Computed lattice parameter a and density: crystals with the antifluorite structure

In the table, 13 crystals with the antifluorite structure are given with their lattice parameter a and density, which were obtained from WC calculations in Quantum ESPRESSO. The mean atomic mass is not a calculated result but follows from the formula.

| crystal | mean atomic mass (u) | a (Å) | density (g/cm³) |
|---|---|---|---|
| In2Au | 142 | 6.5517 | 10.1 |
| In2Pt | 142 | 6.3894 | 10.8 |
| Ga2Au | 112 | 6.0956 | 9.9 |
| Ga2Pt | 112 | 5.9272 | 10.7 |
| Rb2Te | 100 | 8.4437 | 3.3 |
| Rb2Se | 83 | 7.9522 | 3.3 |
| Al2Pt | 83 | 5.9020 | 8.0 |
| Rb2S | 68 | 7.6898 | 3.0 |
| Rb2O | 62 | 6.6951 | 4.1 |
| Li2Te | 47 | 6.4634 | 3.5 |
| Li2Se | 31 | 5.9477 | 2.9 |
| Mg2Si | 26 | 6.3437 | 2.0 |
| Li2O | 10 | 4.5901 | 2.1 |

When the crystals are compared by density, those with the higher values are mostly found to have a higher mean atomic mass too. An exception is found for Rb2O and Rb2Te: the density of Rb2O is higher (4.1 g/cm³ against 3.3 g/cm³), yet its mean atomic mass is lower (62 u against 100 u). The lower density of Rb2Te compared with Rb2O comes from the room its atoms take up: 50.17 Å³ per atom, against 25.01 Å³. Its atoms are heavier, but density is the mean atomic mass over the volume per atom, and here the difference in volume dominates. The 3 crystals that contain platinum have a mean density of 9.8 g/cm³, the others one of 4.4 g/cm³.